## Surface energy and mean nearest-neighbour distance across films with (110) faces

The table lists surface energy and mean nearest-neighbour distance for 11 films with (110) faces. All values were calculated with PET-OMAD-S in UPET 0.3.1.

```
crystal        crystal structure    film  surface energy (J/m²)  mean nearest-neighbour distance (Å)
Pb2SeS(110)               P4/mmm  12.0 Å                  0.201                               2.7956
ZnTe(110)            zinc blende   4.3 Å                  0.276                               2.5610
CsLiCrO4(110)              F-43m  14.5 Å                  0.300                               1.8799
PbSe(110)              rock salt  13.2 Å                  0.369                               2.8842
LiBi(110)                 P4/mmm  11.8 Å                  0.435                               3.0764
NaC(110)                I4_1/acd   9.5 Å                  0.442                               1.8932
Ca(110)                      fcc   9.6 Å                  0.501                               3.7917
AlAs(110)              rock salt  13.0 Å                  0.865                               2.5527
LiGa2Ru(110)             Heusler  10.7 Å                  1.079                               2.5352
CuAu3(110)                P4/mmm   4.1 Å                  1.330                               2.6464
MgO(110)               rock salt   7.5 Å                  2.349                               2.0463
```

For surface energy, MgO(110) leads with 2.349 J/m². Pb2SeS(110) comes last with 0.201 J/m². There is no clear pattern between the mean nearest-neighbour distance and the surface energy in this data.